Computed values for crystals that contain thallium: elastic constant C11, elastic constant C12 and volume per atom

Calculated with PBE in VASP 6.6.1, the elastic constant C11, elastic constant C12 and volume per atom of 11 crystals that contain thallium are set out below.

| crystal | structure | C11 (GPa) | C12 (GPa) | volume per atom (Å³) |
|---|---|---|---|---|
| TlMo3N | Pm-3m | 442.71 | 122 | 14.81 |
| MnTlF3 | cubic perovskite | 100.41 | 48 | 15.93 |
| Sc3TlC | Pm-3m | 212.83 | 40 | 18.91 |
| HfTl2As2S6 | P-3 | 67.87 | 28 | 26.70 |
| MgTlH3 | cubic perovskite | 66.09 | 25 | 13.18 |
| TiTl2F6 | P-3m1 | 40.79 | 25 | 17.38 |
| Li2TlPb | Heusler | 38.27 | 25 | 22.01 |
| Cs2GaTlF6 | Fm-3m | 60.39 | 21 | 20.34 |
| CsTlBrCl | P4mm | 20.79 | 13 | 43.20 |
| CsTlBr2 | P-3m1 | 17.65 | 10 | 44.30 |
| CsTlI2 | P-3m1 | 14.00 | 8 | 52.49 |

Where the volume per atom is larger, the elastic constant C11 is generally lower. The tendency does not hold for Sc3TlC and MgTlH3. Here the crystal with the larger volume per atom, Sc3TlC (18.91 Å³ against 13.18 Å³), has the higher elastic constant C11 (212.83 GPa against 66.09 GPa). HfTl2As2S6 and TiTl2F6 likewise break the trend. The volume per atom of HfTl2As2S6 is larger, at 26.70 Å³ compared with 17.38 Å³, whereas its elastic constant C11 is higher: 67.87 GPa against 40.79 GPa for TiTl2F6. The volume per atom ranges from 13.18 Å³ for MgTlH3 to 52.49 Å³ for CsTlI2.